Poisson's ratio, Debye temperature and longitudinal speed of sound for crystals that contain nitrogen

Calculated values (PET-MAD-S 1.6, UPET) of the Poisson's ratio, Debye temperature and longitudinal speed of sound are tabulated for 6 crystals that contain nitrogen.

| crystal | structure | Poisson's ratio | elastic Debye temperature (K) | longitudinal speed of sound (km/s) |
|---|---|---|---|---|
| Hf2MoN3 | P-3m1 | 0.325 | 418 | 5.50 |
| TiRuCN | Cm | 0.296 | 588 | 7.08 |
| V2W3N5 | P-6m2 | 0.276 | 567 | 6.53 |
| ZrHf4N5 | I4/mmm | 0.255 | 475 | 5.69 |
| AlGa2N3 | I-4m2 | 0.249 | 705 | 8.22 |
| YSc3Al2N6 | Pm | 0.225 | 686 | 7.90 |

The highest longitudinal speed of sound in the table is found for AlGa2N3 (8.22 km/s), the lowest for Hf2MoN3 (5.50 km/s). Sorted by the Debye temperature, the crystals stand in exactly the same order as sorted by the longitudinal speed of sound.